**The defect formation energy, outward shift of the neighbours and maximum shift of a host atom of zinc vacancies**

For 8 zinc vacancies, the defect formation energy, outward shift of the neighbours and maximum shift of a host atom were calculated with PBEsol using Quantum ESPRESSO 7.5, and the results are gathered in the following table.

| crystal | crystal structure | defect | defect formation energy (eV) | mean outward shift of neighbours (Å) | max. shift of a host atom (Å) |
|---|---|---|---|---|---|
| ZnAu | NiAs type | Zn vacancy, cell of 31 atoms | 0.689 | -0.053 | 0.05 |
| Ti3Zn3N | Fd-3m | Zn vacancy (6-fold site), cell of 27 atoms | 1.702 | -0.137 | 0.14 |
| ZrZn2 | cubic Laves | Zn vacancy, cell of 23 atoms | 1.890 | -0.062 | 0.06 |
| ZnS | R3m | Zn vacancy (site 5 of 5), cell of 39 atoms | 2.382 | -0.070 | 0.17 |
| ZnO | rock salt | Zn vacancy, cell of 31 atoms | 3.802 | 0.148 | 0.15 |
| Mg3ZnO4 | R-3m | Zn vacancy, cell of 31 atoms | 5.457 | 0.079 | 0.10 |
| ZnCdO2 | P3m1 | Zn vacancy (site 1 of 2), cell of 31 atoms | 5.653 | 0.190 | 0.22 |
| CaZnF4 | I4_1/a | Zn vacancy, cell of 23 atoms | 8.263 | 0.463 | 0.84 |

Of all the crystals listed, the Zn vacancy in CaZnF4 shows the largest outward shift of the neighbours (0.463 Å), while the smallest outward shift of the neighbours belongs to the Zn vacancy in Ti3Zn3N (-0.137 Å). On the whole, crystals with a larger outward shift of the neighbours also tend to have a higher defect formation energy, although the tendency is not without exceptions. The comparison between the Zn vacancy in ZnAu and the Zn vacancy in ZnS does not fit this picture. The outward shift of the neighbours of the Zn vacancy in ZnAu is -0.053 Å, larger than the -0.070 Å of the Zn vacancy in ZnS, but the defect formation energy of the Zn vacancy in ZnAu is lower, at 0.689 eV compared with 2.382 eV.